Results for crystals of four elements: maximum atomic spin moment and band gap

For 14 crystals of four elements, the maximum atomic spin moment and band gap were calculated with mBJ, using VASP. The results are given in the table below. The geometries used here come from a relaxation carried out beforehand with r2SCAN.

| crystal | max. spin moment of an atom (μB) | band gap (eV) |
|---|---|---|
| V2WMoO10 (P-4) | 0.96 | 2.10 |
| NiWPb2O6 (Fm-3m) | 1.80 | 3.00 |
| Sr2NiWO6 (I4/m) | 1.80 | 3.21 |
| NiWPb2O6 (I4/m) | 1.80 | 3.08 |
| Ba2NiWO6 (Fm-3m) | 1.81 | 3.46 |
| Ba2LaRuO6 (R-3) | 2.12 | 1.64 |
| Ba2LaRuO6 (P-1) | 2.12 | 1.62 |
| CsIn2MoF6 (Fm-3m) | 2.67 | 1.58 |
| SrHfFe2O6 (R3) | 4.03 | 2.45 |
| La2AlFeO6 (C2/m) | 4.12 | 2.09 |
| AlFeBi2O6 (R3) | 4.12 | 2.26 |
| La2ScFeO6 (R-3) | 4.13 | 2.08 |
| MnGaTe2I (P2/m) | 4.22 | 0.33 |
| MnGaSe2I (P2/m) | 4.24 | 1.02 |

Crystals with a larger band gap tend to have a smaller maximum atomic spin moment. One exception concerns Ba2NiWO6 and V2WMoO10. The band gap is larger for Ba2NiWO6 (3.46 eV) than for V2WMoO10 (2.10 eV), while the maximum atomic spin moment of Ba2NiWO6, at 1.81 μB, is larger than that of V2WMoO10, at 0.96 μB. The largest maximum atomic spin moment in the table belongs to MnGaSe2I, at 4.24 μB, and the smallest to V2WMoO10, at 0.96 μB.